**Elastic constant C11, volume per atom and bulk modulus of crystals of space group R-3m from calculation**

In the following table you will find 7 crystals of space group R-3m together with their elastic constant C11, volume per atom and bulk modulus. All of these numbers were calculated with PET-OMat-S in UPET.

```
crystal     C11 (GPa)  volume per atom (Å³)  bulk modulus (GPa)
Co2Ni3O5          284                 9.607              177.54
TaAlW2Mo4         356                16.021              230.34
Mn3Co4            398                10.302              185.55
TiTa2C2           436                12.511              236.09
Rb4CrPtF12         24                18.726               15.64
HfNiSi4           203                15.675              132.37
Sc2Fe17C3         225                11.789              127.56
```

A higher elastic constant C11 usually goes with a higher bulk modulus here. The tendency does not hold for Mn3Co4 and TaAlW2Mo4. The elastic constant C11 of Mn3Co4 is 398 GPa and that of TaAlW2Mo4 is 356 GPa, but the bulk modulus of Mn3Co4, 185.55 GPa, is lower than the 230.34 GPa of TaAlW2Mo4. I find the highest elastic constant C11 for TiTa2C2, 436 GPa, and the lowest for Rb4CrPtF12, 24 GPa.